Volume per atom and density of crystals of space group P2_1/m

This table holds volume per atom and density for 11 crystals of space group P2_1/m. The values come from PET-OMat-S calculations in UPET 0.3.1. No calculation enters the mean atomic mass, which follows from the formula.

```
crystal     mean atomic mass (u)  volume per atom (Å³)  density (g/cm³)
KLaSiS4                       48                  26.8            2.959
Mo2S3                         58                  16.7            5.742
ZrNbSi2                       60                  16.6            6.016
TiMo2                         80                  15.9            8.323
NiPtSi2                       77                  13.8            9.337
Na3MnAsCO7                    25                  13.2            3.133
Hf3CN2                        96                  12.0           13.303
Sc3InN4                       38                  11.9            5.335
CoNiRu                        73                  11.8           10.217
TaNbB2                        74                  11.5           10.699
Hf3TiN4                       80                  11.2           11.818
```

The largest volume per atom belongs to KLaSiS4, the smallest to Hf3TiN4. Density and volume per atom mostly move in opposite directions here. One exception: ZrNbSi2 has a higher density than Na3MnAsCO7 (6.016 g/cm³ against 3.133 g/cm³), while its volume per atom is larger (16.6 Å³ against 13.2 Å³). Since density is mean atomic mass over volume per atom, ZrNbSi2 is denser than Na3MnAsCO7 as long as its heavier atoms (60 u against 25 u) outweigh its larger volume per atom, which is the case here. The 3 crystals that contain silicon have a mean volume per atom of 19.1 Å³, the others one of 13.0 Å³.